## Band gap, mean nearest-neighbour distance and ionisation energy for a set of films with (11-20) faces

The table below gives the band gap, mean nearest-neighbour distance and ionisation energy of 16 films with (11-20) faces. All values were calculated with PBEsol in VASP 6.6.1.

| crystal | crystal structure | film | band gap (eV) | mean nearest-neighbour distance (Å) | ionisation energy (eV) |
|---|---|---|---|---|---|
| AlGaO3(11-20) | R3m | 7.7 Å | 2.14 | 1.8374 | 6.79 |
| MgSe(11-20) | wurtzite | 10.5 Å | 2.77 | 2.5269 | 6.27 |
| ZnS(11-20) | R3m | 5.7 Å | 2.67 | 2.2633 | 6.12 |
| MgZnSeS(11-20) | P3m1 | 10.0 Å | 2.46 | 2.3745 | 6.02 |
| Zn5Se2S3(11-20) | R3m | 7.7 Å | 2.37 | 2.3035 | 5.98 |
| MgZn2SeS2(11-20) | P3m1 | 5.9 Å | 2.50 | 2.3129 | 5.93 |
| InAgTeS(11-20) | R3m | 4.0 Å | 2.50 | 2.4141 | 5.86 |
| AlGa2As2P(11-20) | P3m1 | 4.0 Å | 1.71 | 2.3487 | 5.48 |
| Al2In3As3P2(11-20) | R3m | 8.3 Å | 1.21 | 2.4550 | 5.28 |
| AlBN2(11-20) | – | 9 Å, Al at the surface | 2.72 | 1.5935 | 5.18 |
| In2CS(11-20) | R3m | 5.7 Å | 0.43 | 2.2353 | 4.80 |
| YCuO2(11-20) | R-3m | 3.5 Å | 2.45 | 1.8690 | 4.79 |
| Ga3Sb2As(11-20) | P3m1 | 8.5 Å | 0.64 | 2.5398 | 4.66 |
| ZrSiC2(11-20) | R3m | 6.6 Å | 0.75 | 1.9233 | 3.66 |
| Ca4Sb2Se(11-20) | P-6m2 | 12.4 Å | 0.88 | 2.9094 | 3.65 |
| CaLi4MgSi2(11-20) | R3m | 6.7 Å | 0.20 | 2.6201 | 3.50 |

As a rule, the ionisation energy is higher where the band gap is larger, though the rule is not strict. Compare AlBN2(11-20) with AlGaO3(11-20). The band gap of AlBN2(11-20) is larger (2.72 eV against 2.14 eV), while its ionisation energy is lower (5.18 eV against 6.79 eV), contrary to the tendency.